## Point defects in crystals that contain cobalt compared by density of states near the Fermi level and maximum atomic spin moment

For 7 point defects in crystals that contain cobalt, the table gives the density of states near the Fermi level and maximum atomic spin moment as calculated with PBE in GPAW. The calculations start from crystal structures that PBEsol has already relaxed.

```
crystal    crystal structure                                            defect  DOS within 0.4 eV of the Fermi level (states/eV per atom)  max. spin moment of an atom (μB)
CoCu3                   Cmcm                                          16.7% Au                                                       0.71                               1.6
Fe2Co3Ag3               P4mm                                            25% Ni                                                       0.83                               2.8
Co3Ag3Sb2               P4mm                                            25% Sn                                                       0.87                               1.6
Co                       hcp                                          6.25% Pt                                                       0.94                               1.7
Co7Ag3Rh2               P3m1                                          14.3% Al                                                       0.94                               1.9
FeCo4Ni                 P3m1  6.25% Ga, +1% biaxial strain in the (0001) plane                                                       1.08                               2.4
Co2AuSn                P-6m2                                          12.5% Pd                                                       1.10                               1.2
```

Across the table, the maximum atomic spin moment and the density of states near the Fermi level vary without a clear pattern between them.